Calculated maximum shift of a host atom and outward shift of the neighbours of silicon vacancies

Here we give the maximum shift of a host atom and outward shift of the neighbours of 16 silicon vacancies. The values come from PBEsol calculations in GPAW 26.7.0.

```
crystal    crystal structure                                                                             defect  max. shift of a host atom (Å)  mean outward shift of neighbours (Å)
Si7Ge                   Amm2                                         Si vacancy (site 1 of 5), cell of 31 atoms                          2.048                                -0.572
SiGeSn                  P3m1                               Si vacancy (next to 3 Ge and 1 Sn), cell of 23 atoms                          0.985                                -0.347
Li2Si                   R-3m                                                       Si vacancy, cell of 23 atoms                          0.589                                -0.336
Si4Ge5Sn                Imm2                                         Si vacancy (site 2 of 2), cell of 29 atoms                          0.657                                -0.352
Si3Ge2                  C2/m                                         Si vacancy (site 3 of 3), cell of 29 atoms                          0.636                                -0.394
SiGe7                   Pmm2                Si vacancy, +3% biaxial strain in the (100) plane, cell of 31 atoms                          0.157                                -0.146
Si10GeSn                  Cm                                        Si vacancy (site 8 of 10), cell of 35 atoms                          0.374                                -0.166
Si5Ge                   C2/m                                         Si vacancy (site 3 of 3), cell of 35 atoms                          0.447                                -0.252
Si3Ge                   Pmm2  Si vacancy (site 3 of 3), +1% biaxial strain in the (100) plane, cell of 31 atoms                          0.364                                -0.183
Si2Ge                     Cm                                         Si vacancy (site 6 of 8), cell of 23 atoms                          0.360                                -0.167
SiGe                    Imm2                               Si vacancy (next to 2 Ge and 2 Si), cell of 29 atoms                          0.405                                -0.353
SiGe3                   P3m1                                                       Si vacancy, cell of 35 atoms                          0.529                                -0.257
Si3Ge5Sn2               Imm2                                         Si vacancy (site 1 of 2), cell of 29 atoms                          0.503                                -0.359
Si7C                   P-43m                                         Si vacancy (next to 1 C), cell of 31 atoms                          0.392                                 0.392
Si9Ge                    R3m                                         Si vacancy (site 3 of 9), cell of 29 atoms                          0.458                                -0.346
Si14GePb               P-42m                                         Si vacancy (site 3 of 5), cell of 31 atoms                          0.562                                -0.329
```

The maximum shift of a host atom ranges from 0.157 Å for the Si vacancy in SiGe7 to 2.048 Å for the Si vacancy in Si7Ge. The maximum shift of a host atom and the outward shift of the neighbours tend to move in opposite ways. A larger maximum shift of a host atom usually comes with a smaller outward shift of the neighbours. Compare the Si vacancy in Si14GePb and the Si vacancy in SiGe: maximum shift of a host atom 0.562 Å and 0.405 Å, outward shift of the neighbours -0.329 Å and -0.353 Å. Here the crystal with the larger maximum shift of a host atom has the larger outward shift of the neighbours, against the trend.